## Table of mean nearest-neighbour distance, elastic constant C11 and transverse speed of sound for crystals of three elements

Here you find calculated mean nearest-neighbour distance, elastic constant C11 and transverse speed of sound for 18 crystals of three elements. The method is SevenNet-0, and the program is SevenNet 0.13.0.

| crystal | mean nearest-neighbour distance (Å) | C11 (GPa) | transverse speed of sound (km/s) |
|---|---|---|---|
| TaMoC2 (P-3m1) | 2.2430 | 410.32 | 3.2 |
| TiWC (P3m1) | 2.1100 | 376.21 | 3.0 |
| NbRh6Mo (P-6m2) | 2.7233 | 315.80 | 2.2 |
| NiPt2W (P4/mmm) | 2.7322 | 313.56 | 2.1 |
| ZrWN (P3m1) | 2.2213 | 298.05 | 2.4 |
| TiMoC (R3m) | 2.1073 | 297.95 | 3.5 |
| RbTaN2 (R-3m) | 2.3408 | 276.42 | 2.7 |
| YAlO3 (R-3) | 1.9885 | 276.17 | 3.7 |
| TiTaW2 (Heusler) | 2.7764 | 267.63 | 1.6 |
| LuAlO3 (R3m) | 1.9375 | 266.63 | 3.4 |
| TiNb3Ru4 (P4/mmm) | 2.7048 | 247.85 | 1.6 |
| ZnBeS2 (R-3m) | 2.3949 | 170.26 | 3.0 |
| Ca6ZrO8 (Fm-3m) | 2.2835 | 169.83 | 4.2 |
| ScIrSi3 (I4mm) | 2.4634 | 136.48 | 1.8 |
| ZnNiAg (P-62m) | 2.4966 | 122.45 | 1.4 |
| In8Cu5Au3 (P-3m1) | 2.6691 | 78.81 | 1.3 |
| LiBiTe2 (R-3m) | 3.0659 | 55.00 | 1.6 |
| SnSiO4 (I-4) | 1.6908 | 46.81 | 2.2 |

Crystals with a higher transverse speed of sound tend to have a smaller mean nearest-neighbour distance. Compare Ca6ZrO8 (transverse speed of sound 4.2 km/s, mean nearest-neighbour distance 2.2835 Å) with SnSiO4 (transverse speed of sound 2.2 km/s, mean nearest-neighbour distance 1.6908 Å). Ca6ZrO8 has the higher transverse speed of sound, yet the larger mean nearest-neighbour distance. Of all crystals in the table, LiBiTe2 has the largest mean nearest-neighbour distance (3.0659 Å). SnSiO4 has the smallest mean nearest-neighbour distance (1.6908 Å).